# Calculated density of states near the Fermi level and formation energy for crystals of three elements

VASP calculations with r2SCAN gave the density of states near the Fermi level and formation energy of the 13 crystals of three elements set out in the table. The column of mean atomic mass comes from the chemical formula, not from the calculations.

| crystal | DOS within 0.2 eV of the Fermi level (states/eV per atom) | formation energy (eV/atom) | mean atomic mass (u) |
|---|---|---|---|
| ScGaO3 (cubic perovskite) | 0.836 | -2.335 | 32.5 |
| NbAlN2 (P3m1) | 0.442 | -1.082 | 37.0 |
| ZrMo2N3 (Immm) | 0.471 | -0.801 | 54.2 |
| V2SeS (Imm2) | 0.815 | -0.743 | 53.2 |
| Ti3MoSi4 (Pm) | 0.527 | -0.656 | 44.0 |
| Zr3AlIn2 (P4/mmm) | 0.623 | -0.456 | 88.4 |
| CoRuSi2 (P4/mmm) | 0.420 | -0.442 | 54.0 |
| Ga2SbP (P3m1) | 0.022 | -0.273 | 73.0 |
| RuWSi (half-Heusler) | 0.112 | -0.203 | 104.3 |
| PtGe2Te3 (Immm) | 0.386 | -0.053 | 120.5 |
| CoCuSn4 (P4/mmm) | 0.393 | 0.059 | 99.6 |
| SiGe5Sn4 (R3m) | 0.079 | 0.111 | 86.6 |
| Ge4SnPb (P3m1) | 0.095 | 0.135 | 102.7 |

On the whole, crystals with a higher formation energy also have a higher mean atomic mass. The tendency is not without exceptions. Compare SiGe5Sn4 and RuWSi. Although SiGe5Sn4 has the higher formation energy (0.111 eV/atom, with -0.203 eV/atom for RuWSi), its mean atomic mass is lower, at 86.6 u against 104.3 u.